Results for point defects in crystals that contain silicon: distance to the site's neighbours and change in volume per atom

For 8 point defects in crystals that contain silicon, the distance to the site's neighbours and change in volume per atom were computed at the AM05 level in VASP 6.6.1 and are listed here.

| crystal | crystal structure | defect | mean distance to neighbours (Å) | change in volume (%) |
|---|---|---|---|---|
| PdPtRu2Si4 | Pm | 25% Zn | 2.617 | 3.758 |
| Co2SiGe | P2_1 | 12.5% Sb | 2.669 | 2.713 |
| SiGe2 | C2/m | Sb-doped, cell of 24 atoms | 2.626 | 2.373 |
| SiGe3 | C2/m | In-doped, cell of 32 atoms | 2.565 | 1.812 |
| Si3N4 | I-43d | C-doped, cell of 28 atoms | 1.822 | 1.201 |
| SiGe7 | R3m | P-doped, cell of 32 atoms | 2.454 | 0.831 |
| SrSi2 | P4_132 | 6.25% Ge | 2.444 | 0.790 |
| SiGe2Sn | P3m1 | Ga-doped, cell of 36 atoms | 2.497 | −0.007 |

In most cases, the crystals with the larger distance to the site's neighbours also showed the larger change in volume per atom. Comparing Ga-doped SiGe2Sn with C-doped Si3N4 gave an exception. Ga-doped SiGe2Sn had a larger distance to the site's neighbours, 2.497 Å against 1.822 Å, and still a change in volume per atom that was smaller, −0.007 % against 1.201 %. The largest change in volume per atom in the table was found for PdPtRu2Si4 with 25% Zn, at 3.758 %. The smallest change in volume per atom was that of Ga-doped SiGe2Sn, at −0.007 %.